Listed here are 19 crystals of two elements together with their density and mean nearest-neighbour distance. The values come from CHGNet 0.3.0 calculations run in the chgnet package. The mean atomic mass in the table follows from the chemical formula alone.

<table>
<tr><th>crystal</th><th>structure</th><th>density (g/cm³)</th><th>mean atomic mass (u)</th><th>mean nearest-neighbour distance (Å)</th></tr>
<tr><td>Al2Co</td><td>CdI2 type</td><td>4.602</td><td>38</td><td>2.45</td></tr>
<tr><td>NbAl5</td><td>P6_322</td><td>3.916</td><td>38</td><td>2.79</td></tr>
<tr><td>ScPt3</td><td>Cu3Au type</td><td>16.094</td><td>158</td><td>2.84</td></tr>
<tr><td>Be12Pt</td><td>I4/mmm</td><td>4.596</td><td>23</td><td>2.15</td></tr>
<tr><td>Rh3Mo2</td><td>P-3m1</td><td>11.104</td><td>100</td><td>2.71</td></tr>
<tr><td>ZnS</td><td>R3m</td><td>3.998</td><td>49</td><td>2.36</td></tr>
<tr><td>Ca3Hg2</td><td>P4/mbm</td><td>5.607</td><td>104</td><td>3.24</td></tr>
<tr><td>K2Te</td><td>antifluorite</td><td>2.423</td><td>69</td><td>3.58</td></tr>
<tr><td>Si7Ge</td><td>I-42m</td><td>2.686</td><td>34</td><td>2.38</td></tr>
<tr><td>HfC</td><td>P6_3/mmc</td><td>10.734</td><td>95</td><td>2.21</td></tr>
<tr><td>FeCo3</td><td>P-6m2</td><td>8.880</td><td>58</td><td>2.47</td></tr>
<tr><td>TiH2</td><td>fluorite</td><td>3.842</td><td>17</td><td>1.91</td></tr>
<tr><td>TaCo2</td><td>cubic Laves</td><td>13.004</td><td>100</td><td>2.52</td></tr>
<tr><td>NiRu3</td><td>Pmm2</td><td>11.315</td><td>90</td><td>2.62</td></tr>
<tr><td>Co2Si</td><td>Pnma</td><td>7.457</td><td>49</td><td>2.29</td></tr>
<tr><td>Sc2O3</td><td>P-3m1</td><td>4.064</td><td>28</td><td>2.12</td></tr>
<tr><td>HfSi</td><td>Pnma</td><td>9.997</td><td>103</td><td>2.58</td></tr>
<tr><td>CoN</td><td>zinc blende</td><td>6.278</td><td>36</td><td>1.84</td></tr>
<tr><td>AgRu</td><td>R-3m</td><td>10.753</td><td>104</td><td>2.75</td></tr>
</table>

Among these crystals, K2Te has the largest mean nearest-neighbour distance (3.58 Å) and CoN the smallest (1.84 Å). In most cases, a crystal whose mean nearest-neighbour distance is larger also has a higher mean atomic mass. For NbAl5 and HfC, the relation is reversed. The mean nearest-neighbour distance of NbAl5 is larger (2.79 Å against 2.21 Å), but its mean atomic mass is lower (38 u against 95 u). Compare NbAl5 (mean nearest-neighbour distance 2.79 Å, mean atomic mass 38 u) with AgRu (mean nearest-neighbour distance 2.75 Å, mean atomic mass 104 u): the first property is nearly equal, the second is not.